**The c-axis product of resistivity and mean free path and mean nearest-neighbour distance of crystals of space group R-3m**

The following table gives the calculated c-axis product of resistivity and mean free path and mean nearest-neighbour distance of 12 crystals of space group R-3m. The calculations were carried out with r2SCAN in the unnamed code.

| crystal | c-axis product of resistivity and mean free path (×10⁻¹⁶ Ω m²) | mean nearest-neighbour distance (Å) |
|---|---|---|
| RhRu | 4.8 | 2.67 |
| VMoC2 | 6.1 | 2.11 |
| Pt | 6.6 | 2.75 |
| HfTiN2 | 8.6 | 2.19 |
| ZrVC2 | 8.8 | 2.18 |
| Ga2SbP | 10.4 | 2.64 |
| Hf2Al3Ni | 10.9 | 2.68 |
| Ag2Au | 11.4 | 2.88 |
| YSi2 | 26.8 | 2.60 |
| Sc2SeS | 34.9 | 2.62 |
| Sc3N2 | 66.7 | 2.20 |
| Ti2AsC | 68.0 | 2.29 |

Of all entries, the mean nearest-neighbour distance of Ag2Au is the largest, with 2.88 Å. The mean nearest-neighbour distance of VMoC2 is the smallest, with 2.11 Å. When the entries are compared, no systematic connection is found between the c-axis product of resistivity and mean free path and the mean nearest-neighbour distance.